Calculated density and transverse speed of sound of crystals of space group C2/m

Below are density and transverse speed of sound for 14 crystals of space group C2/m. These are calculated values, obtained with SevenNet-0 in SevenNet 0.13.0.

```
crystal        density (g/cm³)  transverse speed of sound (km/s)
SrCa4O5                    3.7                              4.18
SiO2                       3.9                              5.78
Li3AlGa2O6                 4.4                              3.88
Al8Co3                     4.4                              2.53
YSc2Al2N5                  4.5                              4.79
Y2Sc4Al3InN10              5.0                              4.45
GaWS4                      5.2                              2.31
AlGa2Cu3O6                 5.7                              3.06
LaYCo4P4                   6.6                              2.65
In3Ag5O4                   6.7                              1.14
Ba2SrCaCu4Bi4              7.1                              1.42
Lu2AlGaO6                  8.0                              3.21
Bi4PIO4                    8.9                              1.80
TaNb4Ru5                  10.8                              1.08
```

- TaNb4Ru5 has the highest density in the table, at 10.8 g/cm³. SrCa4O5 has the lowest, at 3.7 g/cm³.
- A higher transverse speed of sound tends to go with a lower density. This is a tendency, not a strict rule.
- An exception: Lu2AlGaO6 has a higher transverse speed of sound than GaWS4 (3.21 km/s against 2.31 km/s), yet its density of 8.0 g/cm³ is higher than the 5.2 g/cm³ of GaWS4.